# Calculated densities of states near the Fermi level for crystals of three elements

The table lists the densities of states near the Fermi level of 13 crystals of three elements, calculated with PBE in VASP 6.6.1. Structure relaxation was done separately, with PBEsol. Mean atomic mass comes from the formula, not from the calculations.

```
crystal   structure  DOS within 0.2 eV of the Fermi level (states/eV per atom)  mean atomic mass (u)
Cu2OF2     I4_1/amd                                                        0.2                  36.2
CaScSi       P4/nmm                                                        1.2                  37.7
SrRuO3       I4/mcm                                                        0.5                  47.3
SrCo2P2      I4/mmm                                                        0.7                  53.5
KSnS2          R-3m                                                        0.8                  55.5
CoNiCu2          Cm                                                        0.9                  61.2
WMoN2      P6_3/mmc                                                        0.4                  77.0
CaPd5Se      P4/mmm                                                        0.4                  93.0
Co5CuPt2       P3m1                                                        0.9                  93.5
TiWGe         P-62m                                                        0.9                 101.4
TaNb3Mo2      P-3m1                                                        0.8                 108.6
TaIn2Ni      I4/mmm                                                        1.4                 117.3
ZrMoTe8        P422                                                        0.3                 120.8
```

The density of states near the Fermi level is highest for TaIn2Ni (1.4 states/eV per atom) and lowest for Cu2OF2 (0.2 states/eV per atom). Across these entries, density of states near the Fermi level and mean atomic mass vary without a clear connection.